Crystals of three elements: degree of spin polarisation near the Fermi level, density of states near the Fermi level and net spin moment per atom

Here are calculated values for 9 crystals of three elements, covering degree of spin polarisation near the Fermi level, density of states near the Fermi level and net spin moment per atom, obtained with PBE using FLEUR. The crystal structures were relaxed beforehand with LDA. Unlike the other columns, the mean atomic mass is simply worked out from the formula.

<table>
<tr><th>crystal</th><th>structure</th><th>degree of spin polarisation (%)</th><th>mean atomic mass (u)</th><th>DOS within 0.2 eV of the Fermi level (states/eV per atom)</th><th>net moment per atom (μB)</th></tr>
<tr><td>LiFeS2</td><td>P-3m1</td><td>95.02</td><td>31.73</td><td>0.84</td><td>0.2</td></tr>
<tr><td>Mn3GaN</td><td>Pm-3m</td><td>26.81</td><td>49.71</td><td>0.62</td><td>0.5</td></tr>
<tr><td>PrClO</td><td>P4/nmm</td><td>100.00</td><td>64.12</td><td>3.84</td><td>0.7</td></tr>
<tr><td>MnCrGe2</td><td>Heusler</td><td>46.86</td><td>63.05</td><td>0.56</td><td>0.7</td></tr>
<tr><td>AlCo2Mo</td><td>Heusler</td><td>31.71</td><td>60.20</td><td>0.85</td><td>0.7</td></tr>
<tr><td>PrAlGe</td><td>I4_1md</td><td>91.63</td><td>80.17</td><td>4.08</td><td>0.7</td></tr>
<tr><td>MnSiSb2</td><td>P3m1</td><td>39.60</td><td>81.64</td><td>0.48</td><td>0.8</td></tr>
<tr><td>MnGaPt</td><td>P6_3/mmc</td><td>29.98</td><td>106.58</td><td>0.52</td><td>1.1</td></tr>
<tr><td>SmAlGe</td><td>I4_1md</td><td>90.41</td><td>83.32</td><td>3.67</td><td>1.9</td></tr>
</table>

Of all the entries, SmAlGe shows the largest net spin moment per atom (1.9 μB) and LiFeS2 the smallest (0.2 μB). On the whole, a larger net spin moment per atom goes along with a higher mean atomic mass in this set. One pair that goes against the trend is SmAlGe and MnGaPt. The net spin moment per atom is 1.9 μB for SmAlGe and 1.1 μB for MnGaPt, while the mean atomic mass is 83.32 u and 106.58 u, so the mean atomic mass of SmAlGe is lower despite its larger net spin moment per atom.